Maximum lasting d-shell moment, maximum instantaneous d-shell moment and quasiparticle mass enhancement across a set of crystals of space group I4/mcm

Using PBEsol+DMFT in w2dynamics 1.1.5 on the bands of Quantum ESPRESSO 7.5, maximum lasting d-shell moment, maximum instantaneous d-shell moment and quasiparticle mass enhancement were calculated for 7 crystals of space group I4/mcm, and the table gives the results. All structures come from an earlier relaxation with r2SCAN, a different method. DMFT describes the paramagnet at 600 K. The mean atomic mass is not a result of the calculations but follows directly from the formula.

```
crystal  mean atomic mass (u)  max. lasting moment of a d shell (μB)  max. instantaneous moment of a d shell (μB)  mass enhancement
Zr2Ni                    80.4                                  0.032                                         1.04             1.049
Ti2Ni                    51.5                                  0.247                                         1.68             1.246
Mn2P                     46.9                                  0.748                                         2.08             1.880
Co2B                     42.9                                  0.456                                         1.49             1.772
Mn2C                     40.6                                  1.033                                         2.26             2.303
Mn2B                     40.2                                  0.344                                         1.98             1.464
Al2Ni                    37.6                                  0.006                                         0.95             1.060
```

The quasiparticle mass enhancement and the maximum lasting d-shell moment tend to rise together: a crystal whose quasiparticle mass enhancement is larger usually has a larger maximum lasting d-shell moment. Compare Al2Ni with Zr2Ni: Al2Ni has the larger quasiparticle mass enhancement, 1.060 against 1.049, and still its maximum lasting d-shell moment (0.006 μB) is smaller than that of Zr2Ni (0.032 μB).

Looking at the quasiparticle mass enhancement alone, the range runs from 1.049 for Zr2Ni to 2.303 for Mn2C. A mean quasiparticle mass enhancement of 1.118 belongs to the 3 crystals that contain nickel. For the remaining crystals it is 1.855.